Computed formation energies for crystals that contain tin

We calculate formation energies for 14 crystals that contain tin with PBEsol, running GPAW, and list the results below. The column of mean atomic mass comes from the chemical formula alone.

| crystal | formation energy (eV/atom) | mean atomic mass (u) |
|---|---|---|
| SnSiO4 (P-4m2) | −1.81 | 35 |
| TiSnBr6 (Fm-3m) | −1.05 | 81 |
| TiSnS4 (I-4m2) | −0.70 | 49 |
| HfSnTe4 (Imma) | −0.42 | 135 |
| Sn3TeSe2 (Immm) | −0.37 | 107 |
| Ge2SnTeSe2 (Immm) | −0.22 | 92 |
| GeSnTe2 (Cm) | −0.19 | 112 |
| Ga2CuSn (Pmm2) | 0.03 | 80 |
| GeSn (wurtzite) | 0.04 | 96 |
| Co3Cu3Sn2 (Pmm2) | 0.04 | 76 |
| NbSnH4 (R-3m) | 0.09 | 36 |
| Si3Sn3P8 (Pm) | 0.12 | 49 |
| Si7Sn9 (Pm) | 0.16 | 79 |
| Ge2SnPb (Pmm2) | 0.22 | 118 |

Among these crystals, Ge2SnPb shows the highest formation energy (0.22 eV/atom), while SnSiO4 shows the lowest (−1.81 eV/atom). The formation energy and the mean atomic mass vary here without any clear connection.